# Computed maximum shift of a host atom and density of states near the Fermi level for a set of point defects in crystals that contain carbon

For 15 point defects in crystals that contain carbon, the maximum shift of a host atom and density of states near the Fermi level were calculated with LDA. The program used was VASP. The table below shows the results.

| crystal | crystal structure | defect | max. shift of a host atom (Å) | DOS within 0.4 eV of the Fermi level (states/eV per atom) |
|---|---|---|---|---|
| Ta6CN2 | P312 | C-on-N antisite (site 1 of 2), cell of 27 atoms | 0.015 | 0.307 |
| TaNbC2 | R-3m | Nb-on-Ta antisite, cell of 28 atoms | 0.016 | 0.334 |
| Ti4CN | Cmmm | Ti vacancy (next to 1 C and 2 N), cell of 23 atoms | 0.118 | 0.706 |
| HfTiC2 | R-3m | Ti-on-Hf antisite, cell of 28 atoms | 0.048 | 0.162 |
| ScZr2C3 | I4/mmm | B interstitial, cell of 31 atoms | 0.299 | 0.235 |
| ZrNbCN | R3m | Zr-on-Nb antisite, cell of 28 atoms | 0.034 | 0.305 |
| Ti2CN | R-3m | N-on-C antisite, +1.5% biaxial strain in the (0001) plane, cell of 28 atoms | 0.009 | 0.326 |
| VBC | P-6m2 | B interstitial, cell of 37 atoms | 0.709 | 0.547 |
| Si3GeSnC3 | P3m1 | Sn-on-Ge antisite, cell of 32 atoms | 0.467 | 0.151 |
| HfTaCN | R3m | H interstitial, cell of 29 atoms | 0.136 | 0.281 |
| ZrHfCN | R3m | H interstitial, cell of 29 atoms | 0.093 | 0.229 |
| HfNbCN | R3m | Hf vacancy, cell of 27 atoms | 0.146 | 0.259 |
| LaB4C2 | P4/mmm | B-on-C antisite, cell of 28 atoms | 0.096 | 0.260 |
| Ti3NbAl2C2 | P3m1 | Al-on-C antisite (next to 3 Nb and 3 Ti), cell of 32 atoms | 0.292 | 0.411 |
| Mo2BC | R-3m | B vacancy, cell of 27 atoms | 0.114 | 0.502 |

Knowing the maximum shift of a host atom of a crystal in this table does not tell us much about its density of states near the Fermi level. The highest density of states near the Fermi level in the table belongs to the Ti vacancy in Ti4CN (0.706 states/eV per atom), and the lowest to the Sn-on-Ge antisite in Si3GeSnC3 (0.151 states/eV per atom).